I ran PBE calculations in CP2K for 12 crystals of space group C2/m and collected their volume per atom and density in the table below.

| crystal | volume per atom (Å³) | density (g/cm³) |
|---|---|---|
| Ag2GePbS4 | 20.4 | 6.35 |
| Ti2VCN2 | 9.5 | 5.44 |
| PdPt4 | 15.6 | 18.85 |
| BaZrAg2O4 | 18.9 | 5.58 |
| CrAsP | 14.0 | 6.24 |
| Al4Cu3 | 15.2 | 4.66 |
| ScAlN2 | 10.1 | 4.12 |
| Li2Au5 | 16.8 | 14.13 |
| Ir3RuSi8 | 15.6 | 8.03 |
| MgAl5 | 17.5 | 2.52 |
| Ti2FeSe2S2 | 16.5 | 5.36 |
| FeWB8 | 8.0 | 6.79 |

Set side by side, the volumes per atom and densities of these crystals show no clear pattern. For the density I divide the mean atomic mass (in u) by the volume per atom (in Å³) and multiply by 1.6605, which gives g/cm³.